For 19 crystals of space group I4/mmm I computed the density and volume per atom with PBE. The calculations were carried out in VASP 6.6.1, and the table summarizes the results. The mean atomic mass follows from the formula and does not depend on the calculations.

| crystal | mean atomic mass (u) | density (g/cm³) | volume per atom (Å³) |
|---|---|---|---|
| K2MgF4 | 25 | 2.735 | 15.481 |
| YZn4Al8 | 44 | 4.222 | 17.131 |
| Li2MgSb2O7 | 33 | 4.603 | 11.835 |
| Ti2Zn | 54 | 5.465 | 16.319 |
| MgCu2 | 50 | 5.828 | 14.379 |
| MgIn2O4 | 45 | 6.285 | 11.999 |
| Sr4ZrHf2NbO12 | 54 | 6.391 | 14.077 |
| ZnCd2Se3 | 88 | 6.511 | 22.407 |
| Zr2CrN3 | 46 | 6.722 | 11.382 |
| TiIn2 | 93 | 7.073 | 21.718 |
| La2CoO4 | 57 | 7.096 | 13.397 |
| Ag2Se | 98 | 7.322 | 22.277 |
| YAl8Au4 | 84 | 7.850 | 17.780 |
| AlNi12Si2Ge | 54 | 8.054 | 11.084 |
| HfTi2CN2 | 52 | 8.155 | 10.665 |
| NiCu2Ag | 73 | 9.293 | 13.118 |
| Ta2NbC3 | 82 | 12.081 | 11.244 |
| Fe2Cu3Pt2 | 99 | 12.482 | 13.161 |
| Ta | 181 | 16.129 | 18.630 |

As a rule, though not without exception, a crystal with a higher mean atomic mass also has a higher density here. I find a departure from this tendency in ZnCd2Se3 and HfTi2CN2. The mean atomic mass is 88 u for ZnCd2Se3 and 52 u for HfTi2CN2, so it is higher for ZnCd2Se3, yet the density of ZnCd2Se3, 6.511 g/cm³, is lower than the 8.155 g/cm³ of HfTi2CN2. The lower density of ZnCd2Se3 compared with HfTi2CN2, despite its heavier atoms, follows from its volume per atom: 22.407 Å³ for ZnCd2Se3 against 10.665 Å³ for HfTi2CN2.